This page collects calculated values of electron affinity and band gap for 9 films with (110) faces. All calculations were carried out in GPAW with PBEsol.

| crystal | crystal structure | film | electron affinity (eV) | band gap (eV) |
|---|---|---|---|---|
| CdO(110) | zinc blende | 10.8 Å | 5.4 | 0.41 |
| InSb(110) | – | 9 Å, Sb at the surface | 3.9 | 0.70 |
| NaI(110) | – | 11 Å, Na at the surface | 2.4 | 3.19 |
| ZnSe(110) | zinc blende | 6.0 Å | 3.7 | 1.92 |
| MgSe(110) | zinc blende | 6.3 Å | 3.4 | 2.61 |
| TaNO(110) | C2/m | 3.7 Å | 4.1 | 2.29 |
| MgZnTe2(110) | – | 11 Å, Te at the surface | 3.4 | 2.05 |
| CdCN2(110) | I-42d | 3.4 Å | 2.9 | 2.52 |
| CaHF(110) | half-Heusler | 5.7 Å | 0.9 | 3.73 |

Among the crystals listed, CdO(110) has the largest electron affinity, at 5.4 eV, while CaHF(110) has the smallest, at 0.9 eV. Taken as a whole, the entries with a larger electron affinity show a smaller band gap in most cases. The trend does not hold for TaNO(110) and ZnSe(110). Although the electron affinity of TaNO(110) is larger (4.1 eV compared with 3.7 eV), its band gap of 2.29 eV is larger than the 1.92 eV of ZnSe(110).